Crystals of space group Pm-3m: shortest interatomic distance and density

This log entry collects the shortest interatomic distance and density of 16 crystals of space group Pm-3m, calculated at the PBEsol level in the unnamed code. The mean atomic mass follows from the formula alone and is not an output of the runs.

| crystal | shortest distance (Å) | density (g/cm³) | mean atomic mass (u) |
|---|---|---|---|
| Ca | 3.460 | 1.6 | 40 |
| Ba3PtC | 2.693 | 6.6 | 124 |
| Mo | 2.572 | 9.4 | 96 |
| Pd | 2.567 | 10.5 | 106 |
| Ir | 2.541 | 19.5 | 192 |
| Ca3SbN | 2.401 | 3.8 | 51 |
| Cr | 2.308 | 7.0 | 52 |
| W3N4 | 2.090 | 13.8 | 87 |
| VN | 1.951 | 5.5 | 32 |
| Fe3PtN | 1.898 | 11.4 | 75 |
| Mn3GaC | 1.880 | 7.7 | 49 |
| Mn3ZnN | 1.863 | 7.8 | 49 |
| Mn3GaN | 1.861 | 8.0 | 50 |
| BaB6 | 1.736 | 4.4 | 29 |
| SrB6 | 1.692 | 3.5 | 22 |
| CaB6 | 1.664 | 2.5 | 15 |

At the top of the range sits Ca, with a shortest interatomic distance of 3.460 Å. CaB6 is at the bottom with 1.664 Å. As a rule, though with exceptions, the mean atomic mass is higher in crystals whose shortest interatomic distance is larger. An exception is Ca against W3N4. Its shortest interatomic distance is larger (3.460 Å against 2.090 Å), yet its mean atomic mass is lower (40 u against 87 u). One more exception: VN has a larger shortest interatomic distance than Mn3GaN (1.951 Å against 1.861 Å), and yet its mean atomic mass of 32 u is lower than Mn3GaN's 50 u. A pair worth recording: Mo and Ir, nearly matched in shortest interatomic distance (2.572 Å, 2.541 Å) but clearly apart in mean atomic mass (96 u, 192 u).